## Tabulated distance to the site's neighbours and change in volume per atom for point defects in crystals that contain yttrium

The distance to the site's neighbours and change in volume per atom of 6 point defects in crystals that contain yttrium were calculated with rSCAN by means of VASP 6.6.1. The values are reported in the table below.

| crystal | crystal structure | defect | mean distance to neighbours (Å) | change in volume (%) |
|---|---|---|---|---|
| Y2Sc3N5 | I4/mmm | 20% O | 2.314 | -0.9 |
| Y2Sc2InN5 | I4/mmm | 20% C | 2.364 | 2.2 |
| YSc3In3N7 | R3m | 4.76% O | 2.396 | -0.1 |
| LiYZrHf | P3m1 | 25% Ta | 3.152 | -2.1 |
| YSb | rock salt | Sr-doped, cell of 32 atoms | 3.202 | 1.4 |
| LaY | P3m1 | 12.5% K | 3.769 | 2.1 |

The values of the change in volume per atom are scattered without apparent order when they are set against the distance to the site's neighbours.